### Calculated band gap, density and volume per atom of crystals of space group P2

The following table holds calculated values. It gives the band gap, density and volume per atom for 10 crystals of space group P2. The calculations used PBE in SIESTA. Unlike the other columns, the mean atomic mass does not come from the calculations. It is read off the formula.

| crystal | band gap (eV) | density (g/cm³) | volume per atom (Å³) | mean atomic mass (u) |
|---|---|---|---|---|
| LuScTa2O8 | 3.97 | 7.977 | 12.3 | 59.15 |
| LaYTa2O8 | 3.89 | 7.436 | 13.4 | 59.81 |
| LaScTa2O8 | 3.87 | 7.121 | 13.1 | 56.15 |
| LiAlW2O8 | 2.94 | 6.913 | 10.6 | 44.13 |
| LiInW2O8 | 2.78 | 7.049 | 12.1 | 51.45 |
| SiGe2SnO8 | 1.36 | 5.814 | 10.0 | 35.00 |
| GeSn3O8 | 0.54 | 6.456 | 11.9 | 46.40 |
| TaNbMoSi6 | 0.00 | 6.923 | 14.3 | 59.81 |
| ZnCuW2O8 | 0.00 | 7.606 | 11.4 | 52.05 |
| CdCuW2O8 | 0.00 | 7.553 | 12.3 | 55.97 |

Among these crystals, the volume per atom is largest for TaNbMoSi6 (14.3 Å³). It is smallest for SiGe2SnO8 (10.0 Å³). Crystals with a larger volume per atom mostly have a higher mean atomic mass as well.

LaScTa2O8 and LuScTa2O8 go against this tendency. The volume per atom of LaScTa2O8 is larger, at 13.1 Å³ against 12.3 Å³. Yet its mean atomic mass is lower, at 56.15 u against 59.15 u. Of the crystals in the table, 4 contain tantalum. For these, the volume per atom averages 13.3 Å³. For the rest, it averages 11.4 Å³.